Crystals with the antifluorite structure: lattice parameter a and density

Calculations with PW91 in GPAW give the lattice parameter a and density of 12 crystals with the antifluorite structure, collected in the table below.

```
crystal   a (Å)  density (g/cm³)
Mg2Sn    6.7960            3.541
K2Se     7.7113            2.277
Mg2Pb    6.8931            5.188
Al2Au    6.0649            7.471
Al2Pd    5.9454            5.069
K2S      7.4295            1.786
Al2Pt    5.9494            7.855
Hg2Pt    6.5189           14.297
Mg2Bi    7.1265            4.727
Al2Cu    5.7894            4.022
Na2Te    7.3271            2.931
K2Te     8.1939            2.485
```

K2Te tops the list for lattice parameter a with 8.1939 Å, while Al2Cu comes last with 5.7894 Å. As a rule, the lattice parameter a falls as the density rises in this table. Not every pair fits. With a density of 14.297 g/cm³, Hg2Pt is ahead of Al2Cu at 4.022 g/cm³, but its lattice parameter a of 6.5189 Å is larger than the 5.7894 Å of Al2Cu. Consider K2S 7.4295 Å, K2Se 7.7113 Å, K2Te 8.1939 Å. Each step replaces one element by the one below it in the periodic table, and each step raises the lattice parameter a.